I calculated the lattice parameter a and lattice parameter b of 7 crystals of space group Imma with r2SCAN+D3(BJ) in the unnamed code. The results are in the table.

| crystal | a (Å) | b (Å) |
|---|---|---|
| WSnS4 | 6.729 | 7.488 |
| TiWS4 | 6.605 | 6.931 |
| ScZnGaO4 | 5.949 | 6.101 |
| LaYI2O2 | 5.709 | 5.724 |
| LaGaO3 | 5.470 | 7.731 |
| MgSnO2 | 5.461 | 5.524 |
| LaAlO3 | 5.342 | 7.548 |

I see no clear link between the lattice parameter b and the lattice parameter a here. With lattice parameters b of 7.488 Å and 7.548 Å, WSnS4 and LaAlO3 are close in lattice parameter b, yet their lattice parameters a of 6.729 Å and 5.342 Å are not.